We calculate the band gaps of 9 crystals of 5 elements with HSE06@PBE in GPAW, and the table below gives the results. Before these calculations, PBE relaxes all crystal structures. The mean atomic mass does not come from the calculations: it follows from the formula.

```
crystal        structure  mean atomic mass (u)  band gap (eV)
LaMgTlMoO6         F-43m                    56           2.20
RbHg2BO3F2           R32                    65           2.47
BaNaZrBiO6      P4_2/mmc                    56           2.75
W2Pb6Br3ClO10       Amm2                    93           3.60
ZrHf2Si4SnO16       Immm                    39           4.03
KNaNbSbO6          F-43m                    37           4.13
KSrLaWO6           F-43m                    55           4.25
KSrLaTeO6          F-43m                    49           5.15
CsBe2BO3F2           R32                    28           7.65
```

The mean atomic mass tends to fall as the band gap rises: where the band gap is larger, the mean atomic mass is mostly lower. W2Pb6Br3ClO10 and LaMgTlMoO6 go against this tendency. The band gap of W2Pb6Br3ClO10 is larger (3.60 eV against 2.20 eV), yet its mean atomic mass is higher (93 u against 56 u). LaMgTlMoO6 gives the smallest band gap we find in this table, 2.20 eV, while CsBe2BO3F2 gives the largest band gap, 7.65 eV.